Point defects in crystals that contain silicon and their substitution energy, maximum gap near the Fermi level and change in volume per atom

We consider 6 point defects in crystals that contain silicon. Their substitution energy, maximum gap near the Fermi level and change in volume per atom were calculated with the unnamed plane-wave code at the r2SCAN level and are listed below.

| crystal | crystal structure | defect | substitution energy (eV) | max. gap near the Fermi level (eV) | change in volume (%) |
|---|---|---|---|---|---|
| MnSiN2 | Pna2_1 | In-doped, cell of 32 atoms | 4.62 | 2.14 | 2.91 |
| MgZnSi2N4 | P2_1 | S-doped, cell of 32 atoms | 3.89 | 3.38 | 4.81 |
| ZrSiO4 | I4_1/amd | Ga-doped, cell of 36 atoms | 6.33 | 5.03 | 1.97 |
| CdSiN2 | Pna2_1 | O-doped, cell of 32 atoms | −1.26 | 1.64 | 1.05 |
| Si3Ge3N8 | P-6 | S-doped, cell of 42 atoms | 4.60 | 2.50 | 3.13 |
| Ca3SiO | Imma | S-doped, cell of 30 atoms | 3.35 | 0.55 | 5.83 |

In general, a larger maximum gap near the Fermi level goes together with a higher substitution energy. S-doped MgZnSi2N4 and In-doped MnSiN2 form an exception: with maximum gap near the Fermi level values of 3.38 eV and 2.14 eV, the substitution energy of S-doped MgZnSi2N4 (3.89 eV) is lower than that of In-doped MnSiN2 (4.62 eV). Ga-doped ZrSiO4 shows the largest maximum gap near the Fermi level in the table (5.03 eV), while the smallest belongs to S-doped Ca3SiO (0.55 eV).